Using the unnamed code with PBE, I calculated the mean nearest-neighbour distance, maximum atomic spin moment and density of 9 crystals that contain iron, and these are the values.

| crystal | structure | mean nearest-neighbour distance (Å) | max. spin moment of an atom (μB) | density (g/cm³) |
|---|---|---|---|---|
| Na2FeO4 | Cmcm | 1.859 | 1.180 | 2.768 |
| Ba2FeMoO6 | Fm-3m | 2.157 | 3.551 | 6.464 |
| Tl2FePb2O6 | I4/mmm | 2.246 | 2.590 | 9.634 |
| Fe2SiSn | P-6m2 | 2.436 | 1.278 | 7.086 |
| Fe3Co2Pt | Cmmm | 2.496 | 2.878 | 10.647 |
| MnFeCo6 | Fm-3m | 2.505 | 2.615 | 8.670 |
| FeNiW6 | Pm-3 | 2.531 | 1.771 | 16.909 |
| FeCoPt2 | F-43m | 2.640 | 3.040 | 14.807 |
| FePt3 | Pmmm | 2.718 | 3.153 | 17.811 |

The mean nearest-neighbour distance ranges from 1.859 Å for Na2FeO4 to 2.718 Å for FePt3. In general, where the mean nearest-neighbour distance is larger, the density tends to be higher too. One exception is Fe2SiSn: its mean nearest-neighbour distance is larger than that of Tl2FePb2O6 (2.436 Å against 2.246 Å), yet its density is lower (7.086 g/cm³ against 9.634 g/cm³). For MnFeCo6 the mean nearest-neighbour distance is 2.505 Å and the density 8.670 g/cm³. For FeNiW6 the mean nearest-neighbour distance is similar at 2.531 Å, but the density is clearly different at 16.909 g/cm³.